### Elastic constant C12 and elastic constant C11 of crystals of three elements

Calculations with PET-MAD-S 1.6, run in UPET, provide the elastic constant C12 and elastic constant C11 of the 11 crystals of three elements in the table below.

| crystal | C12 (GPa) | C11 (GPa) |
|---|---|---|
| TaVN2 (P-6m2) | 131.57 | 584 |
| W4BO (I-4m2) | 125.75 | 539 |
| HfTi5N6 (P-6m2) | 124.11 | 537 |
| SnNF (half-Heusler) | 56.16 | 387 |
| Y3PbC (Pm-3m) | 39.04 | 164 |
| Y3CuN (Pm-3m) | 46.49 | 161 |
| Nb6PtRh (P4/mmm) | 263.60 | 131 |
| Zn3CdS4 (P-43m) | 59.04 | 93 |
| CaLaSn (P6_3/mmc) | 30.70 | 84 |
| SrMgBr4 (R-3m) | 34.68 | 30 |
| Rb4HCl3 (P4/mmm) | 15.04 | 27 |

The elastic constant C12 and the elastic constant C11 tend to rise together: a higher elastic constant C12 usually comes with a higher elastic constant C11. Compare Nb6PtRh with HfTi5N6: the elastic constant C12 is 263.60 GPa for Nb6PtRh and 124.11 GPa for HfTi5N6, while the elastic constant C11 is 131 GPa and 537 GPa. So the crystal with the higher elastic constant C12 here has the lower elastic constant C11. The lowest elastic constant C11 belongs to Rb4HCl3 (27 GPa), the highest elastic constant C11 to TaVN2 (584 GPa).